The table lists maximum gap near the Fermi level, change in volume per atom and substitution energy for 9 point defects in crystals that contain phosphorus. All values were calculated at the r2SCAN level with the unnamed code.

```json
[
  {"crystal": "Al2GaP3", "crystal structure": "P3m1", "defect": "Cd-doped, cell of 24 atoms", "max. gap near the Fermi level (eV)": 1.587, "change in volume (%)": 1.724, "substitution energy (eV)": 1.7},
  {"crystal": "BeCdSn2P4", "crystal structure": "I-4", "defect": "In-doped, cell of 32 atoms", "max. gap near the Fermi level (eV)": 1.114, "change in volume (%)": -0.145, "substitution energy (eV)": 0.3},
  {"crystal": "GaInP2", "crystal structure": "Cm", "defect": "As-doped, cell of 36 atoms", "max. gap near the Fermi level (eV)": 0.782, "change in volume (%)": 0.679, "substitution energy (eV)": 0.1},
  {"crystal": "Al4GaP5", "crystal structure": "Imm2", "defect": "Ge-doped, cell of 30 atoms", "max. gap near the Fermi level (eV)": 1.838, "change in volume (%)": 0.091, "substitution energy (eV)": 2.4},
  {"crystal": "Al5In2As4P3", "crystal structure": "R3m", "defect": "Sb-doped, cell of 42 atoms", "max. gap near the Fermi level (eV)": 1.572, "change in volume (%)": 1.235, "substitution energy (eV)": 0.8},
  {"crystal": "CdGeP2", "crystal structure": "I-42d", "defect": "Cl-doped, cell of 32 atoms", "max. gap near the Fermi level (eV)": 0.811, "change in volume (%)": 1.827, "substitution energy (eV)": 0.2},
  {"crystal": "Ga3InP4", "crystal structure": "Amm2", "defect": "Zn-doped, cell of 32 atoms", "max. gap near the Fermi level (eV)": 1.466, "change in volume (%)": -1.877, "substitution energy (eV)": 0.5},
  {"crystal": "Cu2AgPS4", "crystal structure": "I-42m", "defect": "Cd-doped, cell of 32 atoms", "max. gap near the Fermi level (eV)": 1.353, "change in volume (%)": 3.338, "substitution energy (eV)": 1.1},
  {"crystal": "AlInAsP", "crystal structure": "Pmm2", "defect": "Se-doped, cell of 32 atoms", "max. gap near the Fermi level (eV)": 1.397, "change in volume (%)": 0.963, "substitution energy (eV)": 0.7}
]
```

The largest maximum gap near the Fermi level in the table is that of Ge-doped Al4GaP5 (1.838 eV), the smallest that of As-doped GaInP2 (0.782 eV). Crystals with a larger maximum gap near the Fermi level tend to have a higher substitution energy. Zn-doped Ga3InP4 and Cd-doped Cu2AgPS4 do not follow this tendency. The maximum gap near the Fermi level of Zn-doped Ga3InP4 is larger (1.466 eV vs. 1.353 eV), yet its substitution energy is lower than that of Cd-doped Cu2AgPS4 (0.5 eV vs. 1.1 eV). The 4 crystals that contain aluminium have a mean maximum gap near the Fermi level of 1.599 eV. For the others, the mean is 1.105 eV.

All defects are neutral, and defect energies are given relative to the pure elements as the source and sink of atoms.